This table reports calculated distance to the site's neighbours and change in volume per atom for 9 point defects in crystals that contain indium. All values come from CHGNet 0.3.0 calculations performed in the chgnet package.

| crystal | crystal structure | defect | mean distance to neighbours (Å) | change in volume (%) |
|---|---|---|---|---|
| In4As3P | Amm2 | 12.5% Pb | 2.769 | 2.007 |
| Al2GaIn2P5 | Cm | Pb-doped, cell of 30 atoms | 2.700 | 1.227 |
| In5SbAs4 | I-4m2 | 20% Sn | 2.705 | 1.081 |
| GaIn2N3 | P3m1 | Hg-doped, cell of 24 atoms | 2.236 | 0.459 |
| ScInO3 | R-3 | 25% Sn | 2.137 | −0.281 |
| Nb2InC | P6_3/mmc | W-doped, cell of 32 atoms | 2.152 | −0.654 |
| ScInN2 | R-3m | 14.3% Ti, +1.6% biaxial strain in the (0001) plane | 2.193 | −1.507 |
| In4Sb2AsP | Cm | 12.5% Si, +3% biaxial strain in the (001) plane | 2.563 | −1.650 |
| Al5In3N8 | Pm | Ti-doped, cell of 32 atoms | 1.970 | −1.717 |

In4As3P with 12.5% Pb shows the largest change in volume per atom in the set, 2.007 %, while the smallest change in volume per atom, −1.717 %, is found for Ti-doped Al5In3N8. In the majority of cases, the crystals of larger distance to the site's neighbours are also those of larger change in volume per atom. One departure from the trend concerns In4Sb2AsP with 12.5% Si and ScInO3 with 25% Sn. With 2.563 Å against 2.137 Å, In4Sb2AsP with 12.5% Si has the larger distance to the site's neighbours, but its change in volume per atom (−1.650 %) is smaller than that of ScInO3 with 25% Sn (−0.281 %). Of the crystals in the table, 3 contain nitrogen. Their change in volume per atom averages −0.922 %, against 0.288 % for the others.